**Computed maximum zone-centre phonon frequency without LO shift, lattice parameter a and Fermi velocity for crystals of the CsCl type**

For 6 crystals of the CsCl type, the table lists the maximum zone-centre phonon frequency without LO shift, lattice parameter a and Fermi velocity as computed with rVV10. I ran all calculations in VASP 6.6.1.

```
crystal  max. phonon at Γ, no LO shift (cm⁻¹)  a (Å)  mean Fermi velocity (×10⁵ m/s)
NbRu                                    135.9  3.198                           3.055
YZn                                     141.6  3.584                           2.941
TaNb                                    193.6  3.339                           5.371
TiNb                                    216.3  3.281                           3.645
NbW                                     229.0  3.264                           7.290
NbV                                     241.0  3.182                           4.004
```

I observe a tendency for the maximum zone-centre phonon frequency without LO shift to increase along with the Fermi velocity, with some exceptions. An exception: NbRu has a higher Fermi velocity than YZn (3.055 ×10⁵ m/s against 2.941 ×10⁵ m/s), yet its maximum zone-centre phonon frequency without LO shift of 135.9 cm⁻¹ is lower than the 141.6 cm⁻¹ of YZn. The Fermi velocity ranges from 2.941 ×10⁵ m/s for YZn to 7.290 ×10⁵ m/s for NbW.